Here are Debye temperature and formation energy for 6 crystals of three elements. All values come from PBEsol calculations run in SIESTA 5.4.2.

```json
[
  {"crystal": "NiAg5Sn2", "structure": "Pmm2", "elastic Debye temperature (K)": 234.8, "formation energy (eV/atom)": 0.018},
  {"crystal": "InNi2Cu", "structure": "P4/mmm", "elastic Debye temperature (K)": 376.7, "formation energy (eV/atom)": -0.028},
  {"crystal": "MgGeP2", "structure": "I-42d", "elastic Debye temperature (K)": 374.2, "formation energy (eV/atom)": -0.264},
  {"crystal": "Sc3TlC", "structure": "Pm-3m", "elastic Debye temperature (K)": 461.6, "formation energy (eV/atom)": -0.720},
  {"crystal": "Mg2TeSe", "structure": "P-6m2", "elastic Debye temperature (K)": 272.4, "formation energy (eV/atom)": -1.054},
  {"crystal": "NaAgF3", "structure": "cubic perovskite", "elastic Debye temperature (K)": 261.6, "formation energy (eV/atom)": -1.729}
]
```

Knowing the formation energy here doesn't tell you much about the Debye temperature. Of all crystals in the table, NiAg5Sn2 has the highest formation energy (0.018 eV/atom) and NaAgF3 the lowest formation energy (−1.729 eV/atom).